For 9 crystals that contain zinc, the volume per atom and Young's modulus given below were obtained from MACE-MPA-0+D3(BJ) calculations performed with MACE.

| crystal | volume per atom (Å³) | Young's modulus (GPa) |
|---|---|---|
| MgZnCd2Te4 (Cm) | 33.020 | 33.8 |
| ZnHgSe2 (P3m1) | 26.008 | 40.4 |
| Zn2PI (P3m1) | 25.342 | 26.5 |
| ZnSO4 (F-43m) | 20.361 | 26.8 |
| ZnSn3O4 (Amm2) | 17.978 | 42.6 |
| MgZn5O6 (Cm) | 12.100 | 109.1 |
| HfZnCdGeO6 (R3) | 11.184 | 230.4 |
| ZnO (rock salt) | 9.952 | 195.8 |
| ZnCdH4O4 (P2/m) | 9.161 | 69.2 |

For most of the crystals, a larger volume per atom goes together with a lower Young's modulus. One departure from the trend involves MgZnCd2Te4 and Zn2PI: MgZnCd2Te4 has the larger volume per atom of the two (33.020 Å³ versus 25.342 Å³) but the higher Young's modulus (33.8 GPa versus 26.5 GPa). The volume per atom ranges from 9.161 Å³ for ZnCdH4O4 to 33.020 Å³ for MgZnCd2Te4.